Electron affinity and mean nearest-neighbour distance in single layers, calculated values

This entry gives electron affinity and mean nearest-neighbour distance for 16 single layers. The values come from SCAN calculations in VASP 6.6.1.

```
crystal,electron affinity (eV),mean nearest-neighbour distance (Å)
CdI2,3.802,3.01
BiSbTeSe2,4.832,2.91
Bi2S3,5.297,2.78
MoTe2,3.736,2.71
PtTe2,3.978,2.66
CdCl2,3.768,2.64
GaTe,3.758,2.54
PtSe2,4.219,2.49
ZnCl2,2.846,2.45
W3Se4S2,3.704,2.45
PtS2,4.452,2.37
HfBrN,4.279,2.36
CaO,1.062,2.34
SnO2,5.410,2.09
NiO2,7.029,1.86
AlBN2,1.686,1.53
```

- For electron affinity, the top value is 7.029 eV, for NiO2. The bottom value is 1.062 eV, for CaO.
- Sorting by mean nearest-neighbour distance does not put the electron affinity in any clear order.
- For HfBrN and CaO, the mean nearest-neighbour distance is close (2.36 Å, 2.34 Å). The electron affinity is 4.279 eV for HfBrN and 1.062 eV for CaO.